Crystals of space group P-6m2: lattice parameter a and density of states near the Fermi level

The following table gathers 6 crystals of space group P-6m2. For each of them, the lattice parameter a and density of states near the Fermi level were obtained by calculation with HISS in the unnamed code.

<table>
<tr><th>crystal</th><th>a (Å)</th><th>DOS within 0.2 eV of the Fermi level (states/eV per atom)</th></tr>
<tr><td>Nb5C2N3</td><td>2.9690</td><td>0.312</td></tr>
<tr><td>Ti5C2N3</td><td>2.9239</td><td>0.342</td></tr>
<tr><td>Zr5C2N3</td><td>3.1713</td><td>0.295</td></tr>
<tr><td>Sr2NiCuP2</td><td>4.0073</td><td>0.176</td></tr>
<tr><td>Sr2NiCuAs2</td><td>4.1490</td><td>0.184</td></tr>
<tr><td>Sr2NiCuSb2</td><td>4.4082</td><td>0.199</td></tr>
</table>

The highest density of states near the Fermi level in the table belongs to Ti5C2N3 (0.342 states/eV per atom), the lowest to Sr2NiCuP2 (0.176 states/eV per atom). Crystals with a larger lattice parameter a tend to have a lower density of states near the Fermi level, though the rule is not without exceptions. Exceptions exist, and Sr2NiCuSb2 and Sr2NiCuP2 provide one. Although Sr2NiCuSb2 has the larger lattice parameter a of the two, 4.4082 Å against 4.0073 Å, its density of states near the Fermi level of 0.199 states/eV per atom is higher than that of Sr2NiCuP2, 0.176 states/eV per atom. Along the series Sr2NiCuP2 0.176 states/eV per atom, Sr2NiCuAs2 0.184 states/eV per atom, Sr2NiCuSb2 0.199 states/eV per atom, in which a single element moves down its group, the density of states near the Fermi level goes up with every step.